## Distance to the site's neighbours and density of states near the Fermi level of arsenic-doped crystals

We take 13 arsenic-doped crystals and compare their distance to the site's neighbours and density of states near the Fermi level, calculated with PBE using VASP.

```
crystal,crystal structure,defect,mean distance to neighbours (Å),DOS within 0.4 eV of the Fermi level (states/eV per atom)
NaAlSi,Cmme,"As-doped, −1% biaxial strain in the (110) plane, cell of 24 atoms",2.639,0.15
SiC,Imm2,"As-doped, cell of 30 atoms",2.332,0.12
HfIrSi2,Pmn2_1,"As-doped, cell of 32 atoms",2.718,0.41
MoP,WC type,"As-doped, −0.8% biaxial strain in the (0001) plane, cell of 36 atoms",2.508,0.40
W2MoSi6,C2/m,"As-doped, cell of 27 atoms",2.668,0.17
Ga3SbS4,I4/mmm,"As-doped, cell of 32 atoms",2.678,0.38
Si5C,C2/m,"As-doped, cell of 24 atoms",2.390,0.14
TiAl3C3,P6_3/mmc,"As-doped, cell of 42 atoms",2.425,0.24
Zr3Cu4Si2,P-62m,"As-doped, cell of 27 atoms",2.532,0.42
MoSi2,I4/mmm,"As-doped, cell of 27 atoms",2.662,0.17
GaPt6Sn,P4/mmm,"As-doped, cell of 32 atoms",2.836,0.44
Mo3Si,Pm-3n,"As-doped, cell of 32 atoms",2.767,0.51
LiPd3,Cu3Au type,"As-doped, cell of 32 atoms",2.759,0.83
```

The density of states near the Fermi level spans from As-doped SiC, at 0.12 states/eV per atom, to As-doped LiPd3, at 0.83 states/eV per atom. Crystals with a larger distance to the site's neighbours tend to have a higher density of states near the Fermi level as well, though not in every case. The trend fails for As-doped W2MoSi6 and As-doped MoP. As-doped W2MoSi6 leads in distance to the site's neighbours, 2.668 Å to 2.508 Å, and yet its density of states near the Fermi level of 0.17 states/eV per atom is lower than the 0.40 states/eV per atom of As-doped MoP. Compare As-doped NaAlSi with As-doped TiAl3C3 as well. The distance to the site's neighbours is larger for As-doped NaAlSi, 2.639 Å against 2.425 Å, yet the density of states near the Fermi level of As-doped NaAlSi is lower: 0.15 states/eV per atom against 0.24 states/eV per atom for As-doped TiAl3C3. Averaged over the 3 crystals that contain carbon, the density of states near the Fermi level is 0.17 states/eV per atom, against 0.39 states/eV per atom for the rest.